**Crystals of space group Fm-3m: calculated band gap, effective electron mass and volume per atom**

This table contains 11 crystals of space group Fm-3m. Their band gap, effective electron mass and volume per atom were computed in CP2K with PBE.

\begin{tabular}{lrrr}
\hline
crystal & band gap (eV) & electron mass (mₑ) & volume per atom (Å³) \\
\hline
YF3 & 5.7 & 0.904 & 10.93 \\
Rb2PdCl6 & 1.2 & 0.857 & 29.52 \\
K2PdCl6 & 1.1 & 0.725 & 27.58 \\
RbKCa2F6 & 6.3 & 0.596 & 18.42 \\
BiF3 & 3.6 & 0.549 & 12.30 \\
AsF3 & 2.1 & 0.439 & 10.14 \\
Rb2PtI6 & 0.5 & 0.391 & 43.36 \\
K2PtI6 & 0.4 & 0.353 & 41.87 \\
Ag2SeBr6 & 1.0 & 0.293 & 30.04 \\
LaNbPb2O6 & 1.6 & 0.282 & 16.41 \\
ScNbPb2O6 & 2.5 & 0.270 & 13.78 \\
\hline
\end{tabular}

Crystals with a larger band gap tend to have a smaller volume per atom. One exception is given by RbKCa2F6, whose band gap (6.3 eV) is larger than that of AsF3 (2.1 eV) while its volume per atom (18.42 Å³) is larger than that of AsF3 (10.14 Å³). A mean volume per atom of 12.95 Å³ is found for the 4 crystals that contain fluorine, compared with 28.94 Å³ for the rest.

It is known that band gaps from PBE are usually smaller than those measured.